For 10 crystals that contain sulfur, the table gives the band gap and formation energy. These are calculated values, obtained with r2SCAN+D3(BJ) in VASP 6.6.1.

```
crystal	structure	band gap (eV)	formation energy (eV/atom)
ReMoSe2S2	P-6m2	0.00	-0.58
H2C9S2N2Cl2	P-1	1.30	0.02
Bi8S9	R-3m	0.00	-0.41
TiS2	Pa-3	0.00	-1.27
HfTiVTe2S4	Cm	0.00	-1.23
Hf4TiSe8S2	P3m1	0.24	-1.57
ReMo3S8	Imm2	0.00	-0.89
TaWS4	Pm	0.00	-1.11
Ti5TeSe8S	P3m1	0.00	-1.28
Cd2SO4	P2/c	2.05	-1.34
```

- The band gap does not appear to depend in any clear way on the formation energy for these crystals.
- Of all entries, H2C9S2N2Cl2 has the highest formation energy (0.02 eV/atom) and Hf4TiSe8S2 has the lowest formation energy (−1.57 eV/atom).
- For the 4 entries that contain titanium, the formation energy averages −1.34 eV/atom. For all other entries the average is −0.72 eV/atom.